The following table gives the density of states near the Fermi level and substitution energy for 10 point defects in crystals that contain gold. Every entry is the result of a PBE calculation performed with VASP 6.6.1.

```
crystal    crystal structure                      defect  DOS within 0.4 eV of the Fermi level (states/eV per atom)  substitution energy (eV)
Cu5Au2Pd              P4/mmm  Mg-doped, cell of 32 atoms                                                       0.29                      -0.7
CuAu4                   R-3m  Ag-doped, cell of 35 atoms                                                       0.31                      -0.2
Rb4Au7Sn2               R-3m   K-doped, cell of 26 atoms                                                       0.26                       0.0
Au                       hcp  Pt-doped, cell of 36 atoms                                                       0.29                       0.1
KAu5                  P6/mmm  Rb-doped, cell of 36 atoms                                                       0.23                       0.2
AuSn               NiAs type  Zn-doped, cell of 32 atoms                                                       0.34                       0.3
CuAu2                  P-3m1  Ni-doped, cell of 27 atoms                                                       0.37                       0.4
Zr2Au                 I4/mmm  Ga-doped, cell of 27 atoms                                                       0.74                       0.5
TiAu                  P4/nmm  Nb-doped, cell of 32 atoms                                                       0.63                       0.6
Au2PbP2                 Cmcm  Sn-doped, cell of 30 atoms                                                       0.33                       0.8
```

The substitution energy ranges from -0.7 eV for Mg-doped Cu5Au2Pd to 0.8 eV for Sn-doped Au2PbP2. Looking down the table, I see that the crystals with a higher density of states near the Fermi level mostly show a higher substitution energy too. I note an exception in Ag-doped CuAu4 and Rb-doped KAu5. Although Ag-doped CuAu4 has a higher density of states near the Fermi level (0.31 states/eV per atom) than Rb-doped KAu5 (0.23 states/eV per atom), its substitution energy of -0.2 eV is lower than the 0.2 eV found for Rb-doped KAu5. A further exception concerns Ni-doped CuAu2 and Sn-doped Au2PbP2: Ni-doped CuAu2 has the higher density of states near the Fermi level (0.37 states/eV per atom against 0.33 states/eV per atom), yet its substitution energy of 0.4 eV is lower than the 0.8 eV of Sn-doped Au2PbP2. For the defect energies, I take the pure elements as the source and sink of atoms and consider only neutral defects.